The table below lists band gap and electron affinity for 7 films with (11-20) faces. All values were calculated at the HSE06@PBE level with GPAW. All calculations used geometries relaxed beforehand with PBEsol.

```json
[
  {"crystal": "Al3InN4(11-20)", "crystal structure": "P3m1", "film": "6.4 Å", "band gap (eV)": 2.616, "electron affinity (eV)": 3.6},
  {"crystal": "CaMg2Bi2(11-20)", "crystal structure": "P-3m1", "film": "4.7 Å", "band gap (eV)": 1.690, "electron affinity (eV)": 3.1},
  {"crystal": "SiGe(11-20)", "crystal structure": "wurtzite", "film": "7.8 Å, H-capped", "band gap (eV)": 2.301, "electron affinity (eV)": 2.8},
  {"crystal": "ZnTe(11-20)", "crystal structure": "wurtzite", "film": "4.3 Å", "band gap (eV)": 3.573, "electron affinity (eV)": 2.5},
  {"crystal": "LiInS2(11-20)", "crystal structure": "–", "film": "8 Å, S at the surface", "band gap (eV)": 3.486, "electron affinity (eV)": 3.6},
  {"crystal": "GeSe(11-20)", "crystal structure": "R3m", "film": "9.8 Å", "band gap (eV)": 0.861, "electron affinity (eV)": 4.0},
  {"crystal": "GaInN2(11-20)", "crystal structure": "P3m1", "film": "10.1 Å", "band gap (eV)": 1.624, "electron affinity (eV)": 4.4}
]
```

A larger band gap mostly goes with a smaller electron affinity in this set. A counterexample is LiInS2(11-20) against SiGe(11-20): its band gap is larger (3.486 eV against 2.301 eV), but its electron affinity of 3.6 eV is larger than the 2.8 eV of SiGe(11-20). Of the crystals listed, GaInN2(11-20) has the largest electron affinity, at 4.4 eV, and ZnTe(11-20) the smallest, at 2.5 eV.